For 8 crystals of three elements, the volume per atom and effective electron mass were calculated with LDA using VASP 6.6.1 and are given below.

```
crystal       structure  volume per atom (Å³)  electron mass (mₑ)
Sc3AlO6             R-3                10.543                 2.3
HfMoO5               Pm                12.325                 0.9
ScAl5N6              R3                10.770                 0.8
Si3SnO8              C2                14.357                 0.7
SnSiO4               C2                17.295                 0.6
CsKO       half-Heusler                23.890                 0.3
Ba2Bi2Se5         P-3m1                30.351                 0.2
YInN2          I4_1/amd                13.208                 0.2
```

The volume per atom spans from 10.543 Å³ for Sc3AlO6 to 30.351 Å³ for Ba2Bi2Se5. A larger volume per atom mostly goes with a smaller effective electron mass. The trend does not hold for SnSiO4 and YInN2. Although the volume per atom of SnSiO4 is larger (17.295 Å³ versus 13.208 Å³), its effective electron mass, 0.6 mₑ, is larger than that of YInN2, 0.2 mₑ.